## Young's modulus and basal-plane lattice thermal conductivity at 300 K for a set of crystals of two elements

Calculated values of Young's modulus and basal-plane lattice thermal conductivity at 300 K are reported here for 10 crystals of two elements. All calculations used PBEsol as implemented in GPAW.

```
crystal  structure  Young's modulus (GPa)  basal-plane lattice thermal conductivity at 300 K (W/(m K))
SiO2        P3_121                   83.8                                                         4.19
GeTe           R3m                   82.3                                                         4.49
Si7Ge        I-42m                  148.2                                                        50.35
MgF2        rutile                  129.8                                                        16.48
BP        wurtzite                  371.5                                                       471.45
Si7Ge        P-4m2                  147.4                                                        58.37
GeSe2        I-42d                   28.1                                                         1.61
Li3As     P6_3/mmc                   72.1                                                         3.09
Li3P      P6_3/mmc                   81.2                                                         3.23
Si2Ge        I-4m2                  141.8                                                        68.18
```

The basal-plane lattice thermal conductivity at 300 K ranges from 1.61 W/(m K) for GeSe2 to 471.45 W/(m K) for BP. Crystals with a higher basal-plane lattice thermal conductivity at 300 K tend to have a higher Young's modulus as well. The tendency does not hold for Si2Ge compared with Si7Ge (I-42m). With basal-plane lattice thermal conductivity at 300 K values of 68.18 W/(m K) and 50.35 W/(m K), their Young's moduli are 141.8 GPa and 148.2 GPa, so the Young's modulus of Si2Ge is lower.